This table contains 17 crystals of space group P-6m2 together with their longitudinal speed of sound, elastic constant C44 and formation energy. None of the values were taken from elsewhere, since I calculated all of them with PBEsol in VASP. Calculations of this kind say nothing about whether all of these crystals can be made, and a few of them have only been described on paper.

| crystal | longitudinal speed of sound (km/s) | C44 (GPa) | formation energy (eV/atom) |
|---|---|---|---|
| Sc2AlGaO6 | 8.6 | 118 | -3.0866 |
| ZrMoC2 | 7.9 | 116 | -0.4672 |
| Zr4AlSiN2 | 7.0 | 124 | -1.2697 |
| TiCo6Mo | 7.0 | 123 | -0.2105 |
| LaScO3 | 6.3 | 24 | -3.2927 |
| Ta4NbC5 | 6.2 | 79 | -0.2393 |
| ZrTaAlC | 6.1 | 122 | -0.6542 |
| Ni3Ge2 | 5.6 | 48 | -0.3253 |
| Al3Rh | 5.6 | 15 | -0.3875 |
| Pt3Ru5 | 5.3 | 50 | 0.0101 |
| CoCu2Ag | 4.9 | 46 | 0.2159 |
| Ag2AuPd | 3.9 | 36 | -0.0421 |
| BaAgAs | 3.8 | 24 | -0.7922 |
| LaPtSb | 3.7 | 39 | -1.1628 |
| KSr2AsCl2 | 3.7 | 10 | -1.6936 |
| Na6BiSb | 3.3 | 8 | -0.4021 |
| CsSn2AsBr2 | 3.0 | 20 | -0.7660 |

In general I found that a higher longitudinal speed of sound goes together with a higher elastic constant C44, but not in every case. An example that breaks the pattern is LaScO3 compared with Pt3Ru5. Its longitudinal speed of sound (6.3 km/s) is higher than that of Pt3Ru5 (5.3 km/s), and still its elastic constant C44 (24 GPa) is lower than the 50 GPa of Pt3Ru5. For the 3 crystals that contain zirconium, I got a mean elastic constant C44 of 121 GPa, compared with 46 GPa for all other crystals in the table. At the top of the range for elastic constant C44 is Zr4AlSiN2 with 124 GPa, and at the bottom is Na6BiSb with 8 GPa.